# Table of transverse speed of sound and shear modulus for crystals that contain silicon

The table lists the transverse speed of sound and shear modulus of 15 crystals that contain silicon. All values were calculated with PBEsol in the unnamed plane-wave code.

\begin{tabular}{lrr}
\hline
crystal & transverse speed of sound (km/s) & shear modulus (GPa) \\
\hline
MgSiO3 (R-3) & 5.7 & 124 \\
NbWSi4 (C2/m) & 4.6 & 167 \\
Si3Ge (P-4m2) & 4.3 & 59 \\
SiO2 (P3\_221) & 3.9 & 39 \\
ZrHfCo4Si4 (Cmmm) & 3.9 & 118 \\
Mg3CdSiSnO8 (R3m) & 3.6 & 63 \\
LaTaSiGeO8 (I-4m2) & 3.4 & 74 \\
HfTaSi (Ima2) & 3.1 & 124 \\
TiNb2SiC4 (P3m1) & 3.1 & 49 \\
WSiGe (Fdd2) & 3.0 & 102 \\
SiSn (wurtzite) & 2.9 & 37 \\
Ti2Pt2SiGe (R3m) & 2.7 & 69 \\
Ca3SiTe (P-6m2) & 2.3 & 16 \\
AlAgSiSe4 (I-4) & 2.1 & 21 \\
Li2HgSiTe4 (I-42m) & 1.4 & 10 \\
\hline
\end{tabular}

The highest transverse speed of sound in the table belonged to MgSiO3 (5.7 km/s), the lowest to Li2HgSiTe4 (1.4 km/s). In most pairs of crystals, the one with the higher transverse speed of sound also had the higher shear modulus. Not every pair followed it. Si3Ge had a higher transverse speed of sound than HfTaSi (4.3 km/s against 3.1 km/s), but a shear modulus of 59 GPa, which was lower than the 124 GPa of HfTaSi. These calculations did not show whether all of these crystals can be made, and some of them exist only on paper.